## Band gap, electron affinity and ionisation energy in films that contain oxygen

Here are 11 films that contain oxygen, each with its band gap, electron affinity and ionisation energy as calculated by SCAN. The calculations were run in VASP. Before these calculations, each structure was relaxed with another method, PBE.

| crystal | crystal structure | film | band gap (eV) | electron affinity (eV) | ionisation energy (eV) |
|---|---|---|---|---|---|
| Cs6IClO2(11-20) | P-6m2 | 12.2 Å | 1.4 | 0.71 | 2.13 |
| LaLuO3(11-20) | – | 8 Å, La at the surface | 3.3 | 1.08 | 4.39 |
| HfO2(100) | P4_2/nmc | 9.0 Å | 3.5 | 1.81 | 5.35 |
| MgAlGaO4(11-20) | R3m | 7.9 Å | 2.8 | 3.25 | 6.08 |
| SiO2(110) | C222_1 | 13.2 Å | 2.0 | 4.82 | 6.82 |
| In2O3(10-11) | R-3c | 9.2 Å | 1.2 | 5.71 | 6.95 |
| PbCO3(010) | Pnma | 7.9 Å | 3.9 | 3.25 | 7.15 |
| Al2O3(0001) | R-3c | 6.6 Å | 5.6 | 1.71 | 7.34 |
| TiSnO4(010) | Cmmm | 10.1 Å | 1.9 | 5.57 | 7.50 |
| NbVO5(010) | Cm | 5.6 Å | 2.4 | 5.16 | 7.53 |
| SnSiO4(100) | P-42_1m | 9.1 Å | 2.3 | 5.48 | 7.77 |

The highest ionisation energy belongs to SnSiO4(100) (7.77 eV), while Cs6IClO2(11-20) has the lowest (2.13 eV). The electron affinity and the ionisation energy are broadly linked, in that crystals with a larger electron affinity mostly show a higher ionisation energy. One exception is SiO2(110). Its electron affinity of 4.82 eV is larger than the 1.71 eV of Al2O3(0001), but its ionisation energy, at 6.82 eV, is lower than that of Al2O3(0001), at 7.34 eV.